The effective electron mass, effective hole mass and lattice parameter c of crystals of space group P-3 that contain oxygen

The table below gives the effective electron mass, effective hole mass and lattice parameter c of 7 crystals of space group P-3 that contain oxygen. All values come from r2SCAN calculations carried out in VASP 6.6.1.

```
crystal        electron mass (mₑ)  hole mass (mₑ)  c (Å)
KNa3Te2O6                   1.461           1.697   6.42
Ba3Si6N2O12                 0.510           1.923   6.49
K3NaTe2O6                   1.179           2.092   6.78
Sr3Si6N2O12                 0.493           2.156   6.22
BaSr2Si6N2O12               0.504           2.194   6.24
K3NaSe2O6                   1.333           2.266   6.68
Na2TeO3                     1.095           2.892   6.28
```

The lattice parameter c spans a range from 6.22 Å for Sr3Si6N2O12 to 6.78 Å for K3NaTe2O6. On the whole, the effective electron mass grows with the lattice parameter c, although the trend admits exceptions. One exception concerns K3NaTe2O6 and KNa3Te2O6: K3NaTe2O6 has the larger lattice parameter c, 6.78 Å compared with 6.42 Å, but its effective electron mass, 1.179 mₑ, is smaller than the 1.461 mₑ of KNa3Te2O6.